Calculations with the unnamed plane-wave code at the HSE06 level have now been completed for 7 crystals of space group P4mm that contain germanium, and the table gives their density of states near the Fermi level, lattice parameter a and formation energy. The column of mean atomic masses follows from each formula and needs no calculation.

| crystal | DOS within 0.2 eV of the Fermi level (states/eV per atom) | a (Å) | mean atomic mass (u) | formation energy (eV/atom) |
|---|---|---|---|---|
| Ti2V2SiGe | 0.40 | 3.53 | 50 | -0.7405 |
| Ni2Pd2SiGe | 0.12 | 3.55 | 72 | -0.6730 |
| Ni2Pt2SiGe | 0.10 | 3.57 | 101 | -0.6387 |
| Ti2Mo2SiGe | 0.47 | 3.64 | 65 | -0.4941 |
| Ni2Ru2SiGe | 0.17 | 3.52 | 70 | -0.4212 |
| Ni2Ir2SiGe | 0.58 | 3.52 | 100 | -0.3802 |
| Ti2W2SiGe | 0.52 | 3.68 | 94 | -0.3713 |

Of the crystals listed, 3 contain titanium. Their mean lattice parameter a is 3.62 Å, while the remaining ones average 3.54 Å. No clear connection between formation energy and lattice parameter a appears in these results. These calculations leave open whether all the crystals can be made, and some are known only on paper.